### Sheets that contain selenium: band gap, ionisation energy and electron affinity

The table below lists band gap, ionisation energy and electron affinity for 13 sheets that contain selenium, all calculated with HSEsol in VASP. For the structures themselves, a prior relaxation with PBE+D3(BJ) was used.

```json
[
  {"crystal": "ZrSe2", "form": "4 layers", "band gap (eV)": 0.8, "ionisation energy (eV)": 6.000, "electron affinity (eV)": 5.21},
  {"crystal": "GeSn3Se8", "form": "2 layers", "band gap (eV)": 0.9, "ionisation energy (eV)": 6.404, "electron affinity (eV)": 5.55},
  {"crystal": "ZrHfSe4", "form": "2 layers", "band gap (eV)": 0.9, "ionisation energy (eV)": 5.998, "electron affinity (eV)": 5.10},
  {"crystal": "HfSe2", "form": "turned 180°, Se over a hollow", "band gap (eV)": 1.2, "ionisation energy (eV)": 6.676, "electron affinity (eV)": 5.52},
  {"crystal": "SnSe2", "form": "4 layers", "band gap (eV)": 1.2, "ionisation energy (eV)": 6.424, "electron affinity (eV)": 5.25},
  {"crystal": "HfSeS", "form": "2 layers", "band gap (eV)": 1.3, "ionisation energy (eV)": 6.329, "electron affinity (eV)": 5.02},
  {"crystal": "Sb2Se3", "form": "single layer", "band gap (eV)": 1.3, "ionisation energy (eV)": 5.641, "electron affinity (eV)": 4.30},
  {"crystal": "MoSe2", "form": "3 layers", "band gap (eV)": 1.4, "ionisation energy (eV)": 5.442, "electron affinity (eV)": 4.03},
  {"crystal": "WSe2", "form": "4 layers", "band gap (eV)": 1.5, "ionisation energy (eV)": 5.309, "electron affinity (eV)": 3.82},
  {"crystal": "InSe", "form": "parallel, Se over Se", "band gap (eV)": 1.9, "ionisation energy (eV)": 6.265, "electron affinity (eV)": 4.37},
  {"crystal": "BiSbSe2I2", "form": "2 layers", "band gap (eV)": 2.0, "ionisation energy (eV)": 6.316, "electron affinity (eV)": 4.31},
  {"crystal": "GeAsSe", "form": "single layer", "band gap (eV)": 2.8, "ionisation energy (eV)": 6.299, "electron affinity (eV)": 3.53},
  {"crystal": "Al2SeS", "form": "single layer", "band gap (eV)": 2.8, "ionisation energy (eV)": 6.653, "electron affinity (eV)": 3.88}
]
```

The largest electron affinity in the table belongs to GeSn3Se8 at 5.55 eV, and the smallest to GeAsSe at 3.53 eV. Crystals with a larger band gap mostly have a smaller electron affinity, though not in every case.

Against the tendency, HfSe2 and ZrSe2 stand the other way round in electron affinity: HfSe2 has the larger band gap (1.2 eV vs. 0.8 eV), but an electron affinity of 5.52 eV, which is larger than 5.21 eV. The same thing happens with SnSe2 and ZrHfSe4. Although SnSe2 has a larger band gap (1.2 eV vs. 0.9 eV), its electron affinity is larger, with 5.25 eV for SnSe2 against 5.10 eV for ZrHfSe4. Averaged over the 3 crystals that contain hafnium, the electron affinity is 5.21 eV, compared with 4.42 eV for the rest.